Worked example with crystals of four elements and their minimum direct gap and volume per atom

Each row of the table below is one of 8 crystals of four elements. The columns give the minimum direct gap and volume per atom, which we calculated with PBEsol in SIESTA 5.4.2.

```
crystal               minimum direct gap (eV)  volume per atom (Å³)
Ca2ZnCl2O2 (I4/mmm)                       3.3                16.080
ScAl2GaO6 (Imm2)                          2.5                 9.381
AlGaInSb3 (Cm)                            0.3                30.984
InSnPS6 (R3)                              0.8                20.286
NbVWO8 (Cm)                               1.7                13.280
ZnCdSeS (I2_12_12_1)                      1.2                24.000
Ga2In2AsP3 (R3m)                          0.2                23.695
Sr2CdWO6 (Imm2)                           3.1                13.914
```

Of all the crystals, AlGaInSb3 had the largest volume per atom (30.984 Å³), while ScAl2GaO6 had the smallest (9.381 Å³). Next we compared the minimum direct gap with the volume per atom. Crystals with a larger minimum direct gap mostly had a smaller volume per atom, though not in every case. The trend did not hold for every pair. Ca2ZnCl2O2 had the larger minimum direct gap (3.3 eV against 2.5 eV), yet its volume per atom (16.080 Å³) was larger than that of ScAl2GaO6 (9.381 Å³). We split the table into two groups. The 4 crystals that contain oxygen had a mean volume per atom of 13.164 Å³, and the rest had a mean of 24.741 Å³.